Films with (10-10) faces: work function and net spin moment per atom

The values of work function and net spin moment per atom in the table come from PBE calculations in VASP on 11 films with (10-10) faces.

```
crystal	crystal structure	film	work function (eV)	net moment per atom (μB)
Ta4V2C3(10-10)	–	8 Å, V at the surface	3.356	0.347
Al2Co(10-10)	P-3m1	9.5 Å	4.187	0.434
Fe3Si2Pb(10-10)	–	7 Å, Pb at the surface	4.234	0.625
MnBi(10-10)	NiAs type	11.2 Å	4.271	1.795
Fe3Si2Ge(10-10)	–	7 Å, Ge at the surface	4.467	0.562
Co2Rh(10-10)	CdI2 type	6.8 Å	4.602	1.440
FeTe(10-10)	NiAs type	14.3 Å	4.645	1.018
Cr3Sb2As(10-10)	–	10 Å, As at the surface	4.727	1.481
MnCdTe2(10-10)	P-3m1	14.7 Å	4.832	1.216
Ni2Pd(10-10)	CdI2 type	11.4 Å	4.860	0.566
Ni3Cu(10-10)	–	9 Å, Cu at the surface	4.884	0.420
```

The net spin moment per atom ranges from 0.347 μB for Ta4V2C3(10-10) to 1.795 μB for MnBi(10-10). The work function does not follow the net spin moment per atom in any clear way here.